Computed transverse speed of sound, elastic constant C13, longitudinal speed of sound and Poisson's ratio of crystals that contain silver

The table lists 10 crystals that contain silver. For each one it gives the transverse speed of sound, elastic constant C13, longitudinal speed of sound and Poisson's ratio. All values were calculated with MACE-MPA-0 in MACE.

```
crystal             transverse speed of sound (km/s)  C13 (GPa)  longitudinal speed of sound (km/s)  Poisson's ratio
MnIn2AgS4 (I-42m)                                1.7       40.8                                3.83           0.3796
TiAlAg (P3m1)                                    2.1       57.2                                4.65           0.3732
Ag3Pd3Sn2 (P-6m2)                                1.6       75.0                                3.60           0.3727
AgInTe2 (P-4m2)                                  1.4       31.6                                2.95           0.3660
TiCuAgRu (P4mm)                                  1.9       90.2                                4.05           0.3623
AgAsS2 (R-3m)                                    2.0       53.2                                4.30           0.3587
Al2CuAg (R3m)                                    2.2       67.4                                4.68           0.3515
Cu2AgPt (P4mm)                                   1.9      123.7                                3.96           0.3513
TiAlCuAg (P4mm)                                  2.7      105.8                                5.28           0.3197
LaTi2AgO6 (P4/mmm)                               3.7      142.0                                7.09           0.3133
```

In most cases, the crystal with the higher Poisson's ratio has the lower elastic constant C13. Not every crystal fits. Ag3Pd3Sn2 has a higher Poisson's ratio than AgAsS2, 0.3727 against 0.3587. Yet its elastic constant C13 is higher, 75.0 GPa against 53.2 GPa. Al2CuAg and Cu2AgPt nearly match in Poisson's ratio (0.3515 and 0.3513). Their elastic constant C13 values, 67.4 GPa and 123.7 GPa, are far apart. The 4 crystals that contain titanium have a mean elastic constant C13 of 98.8 GPa. The others average 65.3 GPa.

One caution applies. Some of these crystals exist only on paper, and calculations like these do not reveal which ones can be made.